Crystals of space group I4_1md that contain oxygen: effective electron mass, lattice parameter a and formation energy

Listed below are effective electron mass, lattice parameter a and formation energy of 9 crystals of space group I4_1md that contain oxygen. Every value was calculated with r2SCAN using VASP.

| crystal | electron mass (mₑ) | a (Å) | formation energy (eV/atom) |
|---|---|---|---|
| VSiO4 | 2.16 | 6.0533 | −2.765 |
| ScTaO4 | 0.95 | 6.7416 | −3.483 |
| NaBiSO | 0.37 | 5.3715 | −1.024 |
| HfSiO4 | 1.43 | 6.3819 | −3.231 |
| SiGeO4 | 0.36 | 6.0819 | −2.365 |
| ZrSnO4 | 0.37 | 6.8138 | −2.787 |
| SnSiO4 | 0.30 | 6.3711 | −2.268 |
| TiSiO4 | 2.25 | 6.1823 | −3.053 |
| Ba2O3 | 1.37 | 5.3903 | −2.274 |

NaBiSO shows the highest formation energy here (−1.024 eV/atom), ScTaO4 the lowest (−3.483 eV/atom). On the whole, the crystals with a higher formation energy are those with a smaller lattice parameter a, with some exceptions. SnSiO4 runs against this: its formation energy is higher than that of VSiO4 (−2.268 eV/atom against −2.765 eV/atom), yet its lattice parameter a, 6.3711 Å, is larger than the 6.0533 Å of VSiO4.